The table below lists the effective electron mass, formation energy and minimum direct gap of 6 crystals that contain rubidium, all calculated with WC in SIESTA.

| crystal | structure | electron mass (mₑ) | formation energy (eV/atom) | minimum direct gap (eV) |
|---|---|---|---|---|
| RbLiCu2Te2 | P-3m1 | 0.124 | -0.54 | 0.9 |
| RbBiO2 | R-3m | 0.310 | -1.39 | 1.5 |
| RbInS2 | I4/mcm | 0.278 | -1.02 | 2.1 |
| RbClO3 | R3m | 1.156 | -0.80 | 4.6 |
| Rb2LiLuCl6 | R-3m | 1.051 | -2.24 | 5.1 |
| Rb4LiF5 | R-3m | 0.489 | -2.76 | 5.7 |

No crystal here goes above the formation energy of RbLiCu2Te2, which is -0.54 eV/atom, or below that of Rb4LiF5, which is -2.76 eV/atom. A larger minimum direct gap mostly goes with a lower formation energy in this table, although the trend is not strict. Not all crystals follow this pattern. The minimum direct gap is larger for RbClO3 (4.6 eV) than for RbBiO2 (1.5 eV), whereas the formation energy of RbClO3 (-0.80 eV/atom) is higher than that of RbBiO2 (-1.39 eV/atom). On average, the formation energy is -1.85 eV/atom for the 3 crystals that contain lithium and -1.07 eV/atom for the rest.